**Maximum atomic spin moment and density of states near the Fermi level in a set of point defects in crystals that contain aluminium**

This table collects LDA results for the maximum atomic spin moment and density of states near the Fermi level of 8 point defects in crystals that contain aluminium. I performed the calculations with CP2K 2026.2. For the crystal structures, I relied on a prior relaxation performed with PBEsol.

| crystal | crystal structure | defect | max. spin moment of an atom (μB) | DOS within 0.4 eV of the Fermi level (states/eV per atom) |
|---|---|---|---|---|
| AlFe3 | Cu3Au type | Fe-on-Al antisite, cell of 32 atoms | 2.68 | 0.765 |
| MnAlGe | P4/nmm | 25% Sn | 2.08 | 0.603 |
| ZnAl4Ni | I422 | Mn-doped, cell of 24 atoms | 1.53 | 0.427 |
| Mn3AlN | Pm-3m | 25% C | 1.23 | 0.785 |
| VAl3 | I4/mmm | 11.1% Cr | 0.95 | 0.322 |
| Ti2Al3Co | Pmm2 | 16.7% Ga | 0.94 | 0.797 |
| Al3CoCu2 | P4/mmm | Cu vacancy, cell of 23 atoms | 0.59 | 0.323 |
| Al2CoNi3 | P4mm | Ga-doped, cell of 24 atoms | 0.00 | 1.183 |

In terms of density of states near the Fermi level, Ga-doped Al2CoNi3 (1.183 states/eV per atom) and VAl3 with 11.1% Cr (0.322 states/eV per atom) mark the two ends of the set. In these data, knowing the density of states near the Fermi level of a crystal says little about its maximum atomic spin moment.